### Formation energy, density and mean nearest-neighbour distance for a set of crystals that contain oxygen

Listed below are the formation energy, density and mean nearest-neighbour distance of 7 crystals that contain oxygen. All values were obtained from calculations with SevenNet-0+D3(BJ) in SevenNet.

| crystal | formation energy (eV/atom) | density (g/cm³) | mean nearest-neighbour distance (Å) |
|---|---|---|---|
| Zn2GeO4 (spinel) | −1.5909 | 6.0 | 1.89 |
| SiSnN2O (Cc) | −1.0204 | 4.2 | 1.74 |
| LaNbPb2O6 (Pmm2) | −2.2196 | 7.1 | 2.10 |
| KLaSn2O6 (Amm2) | −2.2605 | 6.3 | 2.19 |
| SiCO4 (F-43m) | −1.7375 | 2.1 | 1.41 |
| ZrHfO4 (Pc) | −3.5370 | 8.2 | 2.09 |
| ZrHf3O8 (P-42m) | −3.5623 | 9.4 | 2.06 |

As a rule, the crystals with the higher density are those with the lower formation energy. This does not hold for Zn2GeO4 and SiCO4. The density of Zn2GeO4 is higher (6.0 g/cm³ against 2.1 g/cm³), but its formation energy is higher (−1.5909 eV/atom against −1.7375 eV/atom).